Calculated defect formation energy, outward shift of the neighbours and maximum shift of a host atom for point defects in crystals that contain phosphorus

Entries: 7 point defects in crystals that contain phosphorus. Columns: defect formation energy, outward shift of the neighbours and maximum shift of a host atom, as calculated with MACE-MPA-0 in MACE.

\begin{tabular}{lrrrrr}
\hline
crystal & crystal structure & defect & defect formation energy (eV) & mean outward shift of neighbours (Å) & max. shift of a host atom (Å) \\
\hline
In4SbP3 & Amm2 & P-on-Sb antisite, cell of 32 atoms & -0.5 & -0.2 & 0.231 \\
GaInBP3 & P3m1 & B vacancy, cell of 23 atoms & -0.1 & -0.3 & 0.291 \\
Al2GaIn2P5 & Cm & P-on-In antisite (site 2 of 2), cell of 30 atoms & 1.7 & -0.2 & 0.263 \\
Ga2AsP & R3m & P-on-Ga antisite (next to 1 As and 3 P), cell of 28 atoms & 2.1 & -0.1 & 0.098 \\
Ca3PI3 & Pm-3m & P vacancy, cell of 27 atoms & 2.4 & 0.4 & 0.400 \\
Al5As3P2 & Imm2 & Al-on-As antisite (site 2 of 2), cell of 30 atoms & 2.6 & 0.1 & 0.118 \\
AlPO4 & I-4 & Al-on-P antisite, −1.5\% biaxial strain in the (001) plane, cell of 48 atoms & 4.2 & 0.2 & 0.316 \\
\hline
\end{tabular}

The outward shift of the neighbours ranges from -0.3 Å for the B vacancy in GaInBP3 to 0.4 Å for the P vacancy in Ca3PI3. The outward shift of the neighbours and the defect formation energy tend to rise together, with some exceptions. Not every pair follows this. For the P-on-Sb antisite in In4SbP3 the outward shift of the neighbours is -0.2 Å, for the B vacancy in GaInBP3 it is -0.3 Å, yet the defect formation energy of the P-on-Sb antisite in In4SbP3, at -0.5 eV, is lower than the -0.1 eV of the B vacancy in GaInBP3. The 3 crystals that contain indium have a mean outward shift of the neighbours of -0.2 Å. The others average 0.2 Å.